The following values of mean nearest-neighbour distance, minimum direct gap and density for 17 crystals that contain zinc are calculated, not measured. The calculations used PBEsol as implemented in GPAW 26.7.0. The mean atomic mass column is derived from the formula, not from the calculations.

```
crystal	structure	mean nearest-neighbour distance (Å)	minimum direct gap (eV)	density (g/cm³)	mean atomic mass (u)
Mg5ZnTe6	P31m	2.719	2.15	4.072	79.4
KZnP	P6_3/mmc	2.696	0.95	3.175	45.2
Zn2CdTe3	P3m1	2.654	0.85	5.818	104.3
Zn2Pb2TeSe3	Pm	2.571	0.93	6.775	113.7
Zn5Te4Se	Imm2	2.551	1.07	5.723	91.6
Zn3BeTe4	P3m1	2.549	1.58	5.642	89.4
Zn5Te2Se3	Imm2	2.472	0.81	5.579	81.9
MgZnSe2	R3m	2.472	1.57	4.248	61.9
Zn6Te3SeS2	P31m	2.418	0.34	5.313	76.5
ZnSiSbP	I2_12_12_1	2.387	0.38	4.528	61.5
Mg3ZnS4	P-43m	2.380	2.86	2.551	33.3
CdZnS2	Cm	2.369	1.38	4.620	60.5
Mg2Zn3HgS6	P3m1	2.367	1.05	4.143	53.1
Zn3HgS4	P-4m2	2.352	1.11	5.273	65.6
ZnS	P4_2/mnm	2.295	2.24	3.999	48.7
Zn3Be2HgS6	P3m1	2.236	0.97	4.548	50.6
Zn4SiSnO8	I-4	1.840	1.77	5.157	38.3
```

In terms of density, Zn2Pb2TeSe3 comes top with 6.775 g/cm³ and Mg3ZnS4 bottom with 2.551 g/cm³. There is a broad tendency for the density and the mean atomic mass to rise together, with some exceptions. Zn4SiSnO8 and Mg5ZnTe6 run against this trend. The density of Zn4SiSnO8 is higher (5.157 g/cm³ versus 4.072 g/cm³), while its mean atomic mass is lower (38.3 u versus 79.4 u). The volume per atom of Mg5ZnTe6 is 32.4 Å³, compared with 12.3 Å³ for Zn4SiSnO8. Since density is mean atomic mass divided by volume per atom, this is why Mg5ZnTe6 is the less dense crystal even though its atoms are heavier.